## Table of mean nearest-neighbour distance and surface energy for films with (001) faces that contain oxygen

The table lists the mean nearest-neighbour distance and surface energy of 15 films with (001) faces that contain oxygen, calculated with rigid-ion Morse in LAMMPS 22 Jul 2025.

| crystal | crystal structure | film | mean nearest-neighbour distance (Å) | surface energy (J/m²) |
|---|---|---|---|---|
| BaO(001) | rock salt | 11.0 Å | 2.75 | 0.576 |
| SrO(001) | rock salt | 7.8 Å | 2.57 | 0.590 |
| CoO(001) | rock salt | 16.7 Å | 2.12 | 1.000 |
| MgO(001) | rock salt | 6.2 Å | 2.11 | 1.109 |
| Mg3Zn2O5(001) | Immm | 15.1 Å | 2.06 | 1.961 |
| SnO2(001) | Pa-3 | 7.7 Å | 1.99 | 2.283 |
| Sc2SnO5(001) | Cmcm | 5.2 Å | 1.99 | 1.470 |
| LiScO2(001) | P4_12_12 | 9.9 Å | 1.98 | 1.318 |
| GeO2(001) | rutile | 8.7 Å | 1.78 | 2.469 |
| Al4GeO8(001) | C2/m | 22.7 Å | 1.75 | 2.417 |
| MgGeO3(001) | C2/m | 5.7 Å | 1.75 | 1.104 |
| LiAlO2(001) | P4_12_12 | 4.7 Å | 1.72 | 2.003 |
| MgSiO3(001) | C2/m | 5.5 Å | 1.66 | 1.386 |
| Al2Si2O7(001) | C2/c | 8.8 Å | 1.61 | 2.382 |
| SiO2(001) | rutile | 4.0 Å | 1.59 | 2.758 |

A tendency was seen for the surface energy to be lower in crystals with a larger mean nearest-neighbour distance. Compared with MgGeO3(001), Mg3Zn2O5(001) had a larger mean nearest-neighbour distance (2.06 Å against 1.75 Å) but a higher surface energy (1.961 J/m² against 1.104 J/m²), contrary to the trend. SnO2(001) and MgSiO3(001) were also an exception: SnO2(001) had the larger mean nearest-neighbour distance (1.99 Å against 1.66 Å), yet its surface energy was higher than that of MgSiO3(001) (2.283 J/m² against 1.386 J/m²). A similar mean nearest-neighbour distance did not imply a similar surface energy: MgGeO3(001) (1.75 Å) and LiAlO2(001) (1.72 Å) had values of surface energy of 1.104 J/m² and 2.003 J/m², respectively.